The table below lists the band gap and effective hole mass of 8 crystals that contain aluminium, all calculated with PBE in VASP.

```
crystal      structure  band gap (eV)  hole mass (mₑ)
Al3In5N8          P3m1            0.3           0.268
Al2GaIn2As5         Cm            0.4           0.077
YSc3Al2N6         Pmm2            0.5           0.387
LuZnAlC2         P-4m2            0.6           0.573
GaAl3As4            Pm            1.0           0.213
YAl2InN4            Pm            1.1           1.340
AlBiO3            C2/m            1.4           0.828
Al3GaB2N6         P31m            3.7           0.689
```

Where the effective hole mass is larger, the band gap is mostly larger as well, though not in every case. It does not hold for YSc3Al2N6 against GaAl3As4: effective hole mass 0.387 mₑ against 0.213 mₑ, but band gap 0.5 eV against 1.0 eV, so the band gap of YSc3Al2N6 is smaller. Band gap runs from 0.3 eV for Al3In5N8 up to 3.7 eV for Al3GaB2N6.

Band gaps calculated with PBE are usually smaller than measured ones.